Computed density and degree of spin polarisation near the Fermi level of crystals that contain oxygen

The table lists 13 crystals that contain oxygen together with their density and degree of spin polarisation near the Fermi level, calculated with PBEsol in VASP 6.6.1.

```
crystal             density (g/cm³)  degree of spin polarisation (%)
Ba2FeMoO6 (Fm-3m)              6.67                            100.0
LaTiAl2O6 (P4/mmm)             5.59                             99.8
Ca2RuSnO6 (I4/m)               5.48                             99.8
ScTiAl2O6 (P-3m1)              3.99                             99.7
ZnCoO2 (R-3m)                  6.90                             99.5
Nd2TeO2 (P-3m1)                7.41                             98.6
Ti2MnCuO6 (R3)                 5.12                             95.3
CuWPb2O6 (Fm-3m)              10.06                             94.4
NaVO2 (R-3m)                   4.31                             93.4
ZnCoTeO (P3m1)                 6.51                             78.1
SrTi3O6 (P4/mmm)               4.78                             72.3
VRuBi2O6 (P4/mmm)              9.38                             55.9
Sc3TiO6 (P-62m)                3.32                             52.6
```

The degree of spin polarisation near the Fermi level ranges from 52.6 % for Sc3TiO6 to 100.0 % for Ba2FeMoO6. No systematic dependence of the degree of spin polarisation near the Fermi level on the density can be discerned among the crystals listed.